A comparison of work function and density of states near the Fermi level among films that contain zirconium

The work function and density of states near the Fermi level shown below for 8 films that contain zirconium were calculated with vdW-DF-cx, with every run done in SIESTA. The atomic positions and cell shapes had already been relaxed with PBEsol, not with the method used for these calculations.

```
crystal,crystal structure,film,work function (eV),DOS within 0.2 eV of the Fermi level (states/eV per atom)
Zr2Si(101),I4/mcm,4.1 Å,3.1,1.05
ZrCo2Si2(100),I4/mmm,5.6 Å,4.3,1.00
Zr2NiPt(010),Amm2,6.7 Å,3.2,0.89
ZrTiN2(11-20),P-6m2,9.1 Å,3.1,0.53
ZrNiGe2(100),Pmn2_1,7.8 Å,3.9,0.46
ZrHfN2(001),I4_1/amd,9.0 Å,1.9,0.36
Zr2HfN3(10-10),P-3m1,11.1 Å,3.4,0.35
ZrTa2C3(10-10),P-3m1,11.0 Å,4.1,0.28
```

No clear relation between density of states near the Fermi level and work function shows up in this table. ZrTa2C3(10-10) and Zr2Si(101) mark the lower and upper limits of the density of states near the Fermi level, with 0.28 states/eV per atom and 1.05 states/eV per atom respectively.